Here are 9 crystals that contain titanium. Their refractive index, birefringence and effective hole mass were calculated with PBEsol in Quantum ESPRESSO 7.5. Mean atomic masses are from the formulas, not from the runs.

| crystal | structure | mean atomic mass (u) | long-wavelength refractive index | birefringence, extraordinary less ordinary index | hole mass (mₑ) |
|---|---|---|---|---|---|
| Hf2TiSiO8 | I-4m2 | 46.7 | 2.11 | 0.153 | 5.2 |
| HfTiO4 | P-42_1m | 48.4 | 2.46 | 0.135 | 2.3 |
| HfTiS4 | I-4 | 59.1 | 2.49 | 0.135 | 2.0 |
| SrTiO3 | cubic perovskite | 36.7 | 2.51 | 0.000 | 1.1 |
| TiPdGe | half-Heusler | 75.6 | 4.64 | 0.000 | 0.8 |
| ZrTiPb2O6 | P4mm | 64.9 | 2.55 | −0.082 | 0.5 |
| BaSrTi2O6 | P4mm | 41.7 | 2.49 | −0.090 | 1.2 |
| PbTiO3 | P4mm | 60.6 | 2.64 | −0.105 | 0.5 |
| HfTiO4 | I-4m2 | 48.4 | 2.31 | −0.144 | 2.5 |

The 4 crystals that contain hafnium have a mean effective hole mass of 3.0 mₑ, the others 0.8 mₑ. The refractive index and the effective hole mass tend to move in opposite directions: higher refractive index, smaller effective hole mass. An exception: TiPdGe has a higher refractive index than ZrTiPb2O6 (4.64, 2.55), and still its effective hole mass is larger (0.8 mₑ, 0.5 mₑ).